This table gives the maximum atomic spin moment and work function of 12 films with (111) faces, as obtained from PBEsol calculations carried out in SIESTA. The crystal structures used here had been relaxed beforehand with PBE.

```
crystal         crystal structure                    film  max. spin moment of an atom (μB)  work function (eV)
MnNi6Pt(111)                    –  8 Å, Mn at the surface                             3.797               4.704
Mn3Fe3Pt2(111)                  –  9 Å, Mn at the surface                             3.739               4.560
MnNi3(111)             Cu3Au type                   4.1 Å                             3.655               4.587
FeNi6Pt(111)                    –  8 Å, Fe at the surface                             3.070               4.801
Fe(111)                       bcc                   4.9 Å                             3.035               3.600
Fe3Pt(111)             Cu3Au type                   8.6 Å                             2.917               4.785
Fe3Ni3Pt2(111)                  –  9 Å, Ni at the surface                             2.915               4.976
FeNi3(111)             Cu3Au type                   4.1 Å                             2.902               4.958
Fe3Pt2Os3(111)                  –  9 Å, Os at the surface                             2.569               5.585
VPt3(111)              Cu3Au type                  11.3 Å                             1.510               5.328
Ni3Pt(111)                      –  8 Å, Pt at the surface                             0.786               5.080
Ni6PtGe(111)                    –  8 Å, Ge at the surface                             0.537               4.789
```

Looking down the table, one sees that the maximum atomic spin moment mostly runs opposite to the work function: crystals with a larger work function usually have a smaller maximum atomic spin moment. MnNi6Pt(111) is an exception to this trend: its work function is larger than that of Fe(111) (4.704 eV against 3.600 eV), yet its maximum atomic spin moment is larger (3.797 μB against 3.035 μB). For the 3 crystals that contain manganese, the mean maximum atomic spin moment comes to 3.730 μB. The other crystals give a mean of 2.249 μB.